Crystals of space group P312: transverse speed of sound and lattice parameter a

Below are 10 crystals of space group P312 with their transverse speed of sound and lattice parameter a. Each value was computed in the unnamed plane-wave code at the r2SCAN level.

```
crystal,transverse speed of sound (km/s),a (Å)
SrBiSbO6,2.6,5.43
BaNbSbO6,2.7,5.37
SrMnTeO6,3.3,5.08
SrMnWO6,2.9,5.07
NbAl10W,4.4,4.91
TaAl10W,4.2,4.91
SrMnSeO6,3.6,4.90
TiAl10W,4.2,4.90
Al10WMo,4.6,4.87
SrMnSO6,3.9,4.76
```

A higher transverse speed of sound usually goes with a smaller lattice parameter a in this table. NbAl10W goes against this. Its transverse speed of sound is higher than that of SrMnSO6 (4.4 km/s against 3.9 km/s). Yet its lattice parameter a is larger (4.91 Å against 4.76 Å).